### Defect formation energy and maximum shift of a host atom in point defects in crystals that contain silicon

The table below lists 10 point defects in crystals that contain silicon. For each crystal it gives the defect formation energy and maximum shift of a host atom. All values were calculated with PBE in GPAW 26.7.0.

| crystal | crystal structure | defect | defect formation energy (eV) | max. shift of a host atom (Å) |
|---|---|---|---|---|
| Si | I4_1/amd | Si interstitial, +1% biaxial strain in the (001) plane, cell of 33 atoms | 3.687 | 0.1 |
| W4Si7Ge | Amm2 | Si vacancy (site 4 of 5), cell of 23 atoms | 2.447 | 0.1 |
| NiSi2 | fluorite | Ni vacancy, cell of 23 atoms | 1.238 | 0.2 |
| Si2Ge | C2/m | Ge vacancy, cell of 35 atoms | 3.297 | 0.2 |
| SiGeS4 | I-4 | Si vacancy, cell of 29 atoms | 3.527 | 0.9 |
| Si3Ge2 | R3m | Si vacancy (site 5 of 6), cell of 39 atoms | 2.168 | 0.5 |
| Si3Ge7 | R3m | Si vacancy (site 3 of 3), cell of 29 atoms | 2.529 | 0.5 |
| Si2SnC3 | Cm | Si vacancy (site 1 of 4), cell of 23 atoms | 6.250 | 0.9 |
| SiGe | Cm | Ge vacancy (site 6 of 6), cell of 35 atoms | 3.000 | 0.5 |
| Si7Ge | I-42m | Ge vacancy, cell of 31 atoms | 3.386 | 0.1 |

The defect formation energy does not rise or fall in any clear way with the maximum shift of a host atom. For these crystals, the two seem unrelated. The defect formation energy is highest for the Si vacancy in Si2SnC3. Its value is 6.250 eV. The defect formation energy is lowest for the Ni vacancy in NiSi2. Its value is 1.238 eV. All defects here are neutral. Their energies assume that atoms are exchanged with the pure elements.